### On the minimum optical phonon frequency, volume per atom and formation energy of crystals that contain hafnium

Each of the 9 crystals that contain hafnium in the table has been treated with PET-OMAD-S in UPET, and the minimum optical phonon frequency, volume per atom and formation energy given there are the results of these calculations.

| crystal | min. optical phonon at Γ (cm⁻¹) | volume per atom (Å³) | formation energy (eV/atom) |
|---|---|---|---|
| HfTi2V3N6 (C2/m) | -113 | 9.23 | -1.546 |
| HfV2CN2 (P3m1) | 130 | 9.61 | -1.138 |
| Hf5Nb3N8 (P2/m) | -81 | 11.09 | -1.674 |
| Hf3NbN4 (R-3m) | 94 | 11.15 | -1.748 |
| Hf2CN (P4/mmm) | 150 | 11.79 | -1.551 |
| HfTi2SiC4 (P3m1) | 63 | 12.87 | -0.121 |
| HfInAg2 (Heusler) | 111 | 18.56 | -0.088 |
| ZrHfTa2W2 (Pmma) | 83 | 18.77 | -0.055 |
| HfNb3 (P-6m2) | -88 | 18.81 | 0.291 |

Crystals with a larger volume per atom tend to have a higher formation energy as well. A comparison of Hf3NbN4 with HfTi2V3N6 runs the other way. With 11.15 Å³ against 9.23 Å³, the volume per atom of Hf3NbN4 is larger, while its formation energy, -1.748 eV/atom against -1.546 eV/atom, is lower. No crystal in the table exceeds HfNb3 in formation energy (0.291 eV/atom), and none falls below Hf3NbN4 (-1.748 eV/atom). Averaged over the 5 crystals that contain nitrogen, the formation energy is -1.531 eV/atom, whereas the others average 0.007 eV/atom.

When a phonon frequency in the table is negative, it stands for an imaginary frequency. The structure in question is then not stable in this form.